# The calculated density and density of states near the Fermi level of a set of crystals of four elements

Using TPSS in VASP, we calculated the density and density of states near the Fermi level of 10 crystals of four elements, and the results are collected in the table below. The mean atomic mass in the table is not a calculated result, but follows directly from each formula.

| crystal | structure | density (g/cm³) | mean atomic mass (u) | DOS within 0.2 eV of the Fermi level (states/eV per atom) |
|---|---|---|---|---|
| Sr2TiIrO6 | P4/mmm | 6.90 | 51.13 | 0.4 |
| Li5ZrAs2N | P4/mmm | 3.47 | 32.20 | 0.1 |
| TiNbSi2Ge2 | F222 | 6.27 | 57.03 | 0.3 |
| AlAuTeSe | P4mm | 7.97 | 107.63 | 0.2 |
| TiAlPtW | P4mm | 12.38 | 113.44 | 0.8 |
| AlIn2Sb2As | F222 | 6.46 | 95.84 | 0.4 |
| CoNi4PdPt2 | Pmmm | 13.19 | 98.79 | 1.3 |
| ZrNb2WN4 | P3m1 | 9.76 | 64.61 | 0.4 |
| MgGaAgPt | F-43m | 10.14 | 99.24 | 0.3 |
| AlCo2CuO4 | C2/m | 5.58 | 34.05 | 0.3 |

Where the density of states near the Fermi level is higher, the density is usually higher as well. One pair that breaks the pattern is Sr2TiIrO6 and MgGaAgPt. Although Sr2TiIrO6 has a higher density of states near the Fermi level (0.4 states/eV per atom, compared with 0.3 states/eV per atom for MgGaAgPt), its density is lower (6.90 g/cm³, compared with 10.14 g/cm³). Averaged over the 3 crystals that contain platinum, the density of states near the Fermi level is 0.8 states/eV per atom. For the others, it is 0.3 states/eV per atom.